### Table of crystals that contain aluminium with elastic constant C44, estimated Vickers hardness and Debye temperature

I computed elastic constant C44, estimated Vickers hardness and Debye temperature for 9 crystals that contain aluminium with PET-OMat-S, using UPET 0.3.1. The results are in the table.

| crystal | structure | C44 (GPa) | estimated Vickers hardness (GPa) | elastic Debye temperature (K) |
|---|---|---|---|---|
| Al3GaB2N6 | P3m1 | 107 | 15.3 | 815.6 |
| AlGeP | P3m1 | 41 | 7.0 | 441.4 |
| Al3GaInP5 | R3m | 39 | 6.6 | 437.4 |
| Al2InP3 | P3m1 | 36 | 6.1 | 415.1 |
| GaAlAs2 | P3m1 | 33 | 5.9 | 347.1 |
| AlInP2 | P3m1 | 33 | 5.7 | 375.6 |
| Al4SbAs3 | P3m1 | 30 | 5.2 | 341.9 |
| Al5GaSb3As3 | P3m1 | 29 | 4.8 | 308.9 |
| InAlSb2 | P-4m2 | 30 | 3.4 | 222.2 |

- Of all entries, Al3GaB2N6 has the highest elastic constant C44 (107 GPa) and Al5GaSb3As3 the lowest (29 GPa).
- Where the estimated Vickers hardness is higher, the elastic constant C44 is mostly higher as well.
- Compare Al5GaSb3As3 and InAlSb2. The estimated Vickers hardness of Al5GaSb3As3 is higher (4.8 GPa against 3.4 GPa), but its elastic constant C44, 29 GPa, is lower than that of InAlSb2, 30 GPa.